Calculated band gaps for crystals of space group Fm-3m

For 7 crystals of space group Fm-3m, the band gaps were calculated at the HSE06 level using VASP 6.6.1. The results are collected in the following table. All structures had been relaxed with LDA before these calculations were made. The mean atomic mass column is derived from the formula of each crystal, not calculated.

| crystal | band gap (eV) | mean atomic mass (u) |
|---|---|---|
| Cs2NaAlF6 | 9.75 | 43 |
| Cs2NaFeF6 | 5.16 | 46 |
| Sr2ZrSnO6 | 6.18 | 48 |
| Ba2ZrTiO6 | 3.95 | 51 |
| Ba2ZrSnO6 | 6.11 | 58 |
| K3Sb | 1.85 | 60 |
| Tl2TeCl6 | 3.09 | 83 |

In general, the larger the band gap, the lower the mean atomic mass, although the trend is not strict. Compare Sr2ZrSnO6 and Cs2NaFeF6: the band gap is 6.18 eV for Sr2ZrSnO6 and 5.16 eV for Cs2NaFeF6, so Sr2ZrSnO6 has the larger band gap. Its mean atomic mass, however, is higher: 48 u against 46 u. At one end of the band gap range stands Cs2NaAlF6 with 9.75 eV. At the other end stands K3Sb with 1.85 eV.